The density and volume per atom given below for 7 crystals that contain phosphorus come from calculations with PBE+D3(BJ) in the unnamed plane-wave code. The mean atomic mass is not a result of the calculations but follows directly from the formula.

| crystal | structure | density (g/cm³) | volume per atom (Å³) | mean atomic mass (u) |
|---|---|---|---|---|
| BP | P-6m2 | 2.22 | 15.62 | 20.9 |
| PN | Pmmm | 3.31 | 11.27 | 22.5 |
| PN | rock salt | 3.72 | 10.03 | 22.5 |
| PCS4 | P6/mmm | 2.30 | 20.64 | 28.5 |
| As3P13 | P1 | 3.51 | 18.54 | 39.2 |
| Zn3Ge2P6 | R-3m | 4.42 | 18.03 | 47.9 |
| Ti2PTe2 | P-3m1 | 6.05 | 20.98 | 76.4 |

The volume per atom and the mean atomic mass broadly rise together: a larger volume per atom usually comes with a higher mean atomic mass. PCS4 and Zn3Ge2P6 go against this tendency: with a volume per atom of 20.64 Å³, PCS4 exceeds Zn3Ge2P6 (18.03 Å³) in this respect, yet its mean atomic mass, 28.5 u, is lower than that of Zn3Ge2P6, 47.9 u. A similar volume per atom, 20.64 Å³ for PCS4 and 20.98 Å³ for Ti2PTe2, does not mean a similar mean atomic mass here: the values are 28.5 u and 76.4 u.